### Crystals that contain bismuth compared by bulk modulus, density and elastic constant C44

The table lists the bulk modulus, density and elastic constant C44 of 6 crystals that contain bismuth, calculated with optB88-vdW in SIESTA 5.4.2.

```
crystal,structure,bulk modulus (GPa),density (g/cm³),C44 (GPa)
GaBiO3,cubic perovskite,171.93,9.048,97.82
LiMgBi,P4/nmm,34.98,5.585,25.12
ScBi,rock salt,61.82,7.744,23.36
Cs2AgBiBr6,Fm-3m,25.05,4.755,7.11
NaBi,P4/mmm,29.37,6.625,11.02
Al3BiSb2,I-4m2,45.75,4.666,34.07
```

Where the bulk modulus is higher, the elastic constant C44 tends to be higher as well. Compare ScBi and LiMgBi: ScBi has the higher bulk modulus (61.82 GPa, 34.98 GPa), but the lower elastic constant C44 (23.36 GPa, 25.12 GPa).